## Films that contain magnesium: surface energy and mean nearest-neighbour distance

Using UPET, the surface energy and mean nearest-neighbour distance were calculated at the PET-OMAD-S level for 13 films that contain magnesium, and the values are summarised in the following table.

```
crystal	crystal structure	film	surface energy (J/m²)	mean nearest-neighbour distance (Å)
Mg3ZnS4(11-20)	R-3m	5.5 Å	1.017	2.476
MgAlAg2(110)	Heusler	6.9 Å	0.876	2.744
MgAg2(001)	Cmcm	4.8 Å	0.874	2.829
Mg2Sc(10-10)	P6_3/mmc	8.3 Å	0.856	3.136
MgAg(10-10)	R-3m	5.2 Å	0.856	2.711
MgCN2(11-20)	P6_3/mmc	4.9 Å	0.827	1.436
Mg2Sn(110)	antifluorite	11.9 Å	0.655	2.888
Mg2Ge(111)	antifluorite	11.0 Å	0.641	2.717
MgCdO2(110)	P4/mmm	9.2 Å	0.571	2.177
MgPb(100)	C2/m	5.5 Å	0.382	3.116
MgTe(11-20)	wurtzite	11.4 Å	0.319	2.745
MgGeSb2(11-20)	P3m1	6.6 Å	0.317	2.652
MgHg4Te5(100)	I-4m2	4.6 Å	0.168	2.746
```

Of the crystals considered, Mg3ZnS4(11-20) has the highest surface energy, at 1.017 J/m², whereas MgHg4Te5(100), at 0.168 J/m², has the lowest. Within this set, the mean nearest-neighbour distance does not vary with the surface energy in any systematic way.